Calculated densities of states near the Fermi level of crystals that contain aluminium

Below are 12 crystals that contain aluminium with their densities of states near the Fermi level. We computed them with LDA, using GPAW. All crystal structures had been relaxed with rev-vdW-DF2 before these calculations. Mean atomic masses come from the formulas, not from the calculations.

| crystal | DOS within 0.2 eV of the Fermi level (states/eV per atom) | mean atomic mass (u) |
|---|---|---|
| AlBPN (P3m1) | 0.202 | 21 |
| Al2B2AsN3 (P3m1) | 0.080 | 24 |
| Al2Ga2AsN3 (P3m1) | 0.144 | 39 |
| Al2CuGeS5 (P3m1) | 0.344 | 39 |
| AlBAs2 (P3m1) | 0.313 | 47 |
| AlBAs2 (Cmm2) | 0.090 | 47 |
| AlBAs2 (C2/m) | 0.256 | 47 |
| Al2SbF (P-6m2) | 0.424 | 49 |
| AlBSb2 (C2/m) | 0.276 | 70 |
| AlAgSb2Se5 (P3m1) | 0.162 | 86 |
| AlAuTeSe (P4/nmm) | 0.249 | 108 |
| Lu2AlAuSe5 (P3m1) | 0.165 | 108 |

The highest density of states near the Fermi level is found for Al2SbF (0.424 states/eV per atom), the lowest density of states near the Fermi level for Al2B2AsN3 (0.080 states/eV per atom). In this set, the density of states near the Fermi level does not follow the mean atomic mass in any clear way. Crystals that contain nitrogen (3 of them) average 0.142 states/eV per atom in density of states near the Fermi level, the rest 0.253 states/eV per atom.